# Table of bulk modulus, minimum optical phonon frequency and density for crystals of space group Cm

Below you'll find 10 crystals of space group Cm with their bulk modulus, minimum optical phonon frequency and density. These are calculated values. The method was PET-MAD-S 1.6+D3(BJ), run in UPET.

| crystal | bulk modulus (GPa) | min. optical phonon at Γ (cm⁻¹) | density (g/cm³) |
|---|---|---|---|
| In4TeSeS2 | 26.0 | 37 | 5.13 |
| BiSb3Te5Se | 28.4 | 38 | 6.60 |
| Ge2Sn2Se7S | 38.0 | 24 | 5.55 |
| Ca2Mg4Bi3P | 39.8 | 47 | 5.08 |
| AlGaIn2Sb4 | 47.1 | 37 | 5.37 |
| In4SbAs2P | 55.8 | 40 | 5.50 |
| Ga4SbAs2P | 64.6 | 58 | 5.20 |
| Al4SbAs2P | 66.6 | 64 | 3.63 |
| Ga3In3Sb2N4 | 90.0 | 55 | 6.70 |
| YGaIn2N4 | 137.3 | 88 | 6.15 |

Crystals with a higher bulk modulus mostly have a higher minimum optical phonon frequency as well. It is a tendency, not a strict rule. Ge2Sn2Se7S is one case that doesn't fit. Its bulk modulus of 38.0 GPa is higher than the 26.0 GPa of In4TeSeS2. Its minimum optical phonon frequency of 24 cm⁻¹ is lower than the 37 cm⁻¹ of In4TeSeS2.